## Crystals that contain aluminium and their mean nearest-neighbour distance and band gap

Here we collect the mean nearest-neighbour distance and band gap of 10 crystals that contain aluminium. The values come from calculations with revPBE, run in Quantum ESPRESSO 7.5. Band gaps calculated with revPBE are usually smaller than measured ones.

```
crystal      structure  mean nearest-neighbour distance (Å)  band gap (eV)
La2AlPtPb2        Imm2                                2.937           0.00
Al2Ga           I4/mmm                                2.870           0.00
AlPt3       Cu3Au type                                2.779           0.00
Zn2AlPd          F-43m                                2.688           0.00
ScMn4Al8        I4/mmm                                2.566           0.00
NbAlC           P4/nmm                                2.093           0.00
YAlO3             R-3c                                1.987           5.10
ZnAl2O4         spinel                                1.950           3.85
ScAl2N3           P3m1                                1.943           2.99
AlGaO3             R32                                1.923           3.71
```

The mean nearest-neighbour distance ranges from 1.923 Å for AlGaO3 to 2.937 Å for La2AlPtPb2. There is an inverse trend between the mean nearest-neighbour distance and the band gap. Crystals with a larger mean nearest-neighbour distance mostly show a smaller band gap. YAlO3 and ScAl2N3 go against this trend. YAlO3 has the larger mean nearest-neighbour distance of the two, 1.987 Å against 1.943 Å. Yet its band gap is larger: 5.10 eV against 2.99 eV.